**The density and volume per atom of crystals of three elements**

We calculated the density and volume per atom of 10 crystals of three elements with PET-MAD-S 1.6+D3(BJ) in UPET. The table reports the results. No calculation enters the mean atomic mass. It is derived from the formula of each crystal.

```
crystal   structure  density (g/cm³)  mean atomic mass (u)  volume per atom (Å³)
H2SeO3           P1             3.31                 21.50                 10.77
MgZrO3       I4/mcm             4.40                 32.71                 12.35
GaInN2           Cm             6.66                 53.14                 13.25
TaNbO5       Pmn2_1             6.08                 50.55                 13.81
MgCd3O4        Amm2             5.69                 53.19                 15.52
NaSnN        P6_3mc             5.06                 51.90                 17.03
Ca3NCl3       Pm-3m             2.61                 34.37                 21.83
Ca4Se3S       Pm-3m             3.57                 53.66                 24.97
Ga4TeSe3       P2/m             5.16                 80.43                 25.88
Cd4TeSe3      P-43m             5.66                101.77                 29.88
```

- At 29.88 Å³, the volume per atom of Cd4TeSe3 is the largest in the table. At the other end stands H2SeO3, with 10.77 Å³.
- The volume per atom broadly follows the mean atomic mass.
- GaInN2 and Ca3NCl3 form an exception. The mean atomic mass of GaInN2 (53.14 u) is higher than that of Ca3NCl3 (34.37 u). Even so, the volume per atom of GaInN2 (13.25 Å³) is smaller than that of Ca3NCl3 (21.83 Å³).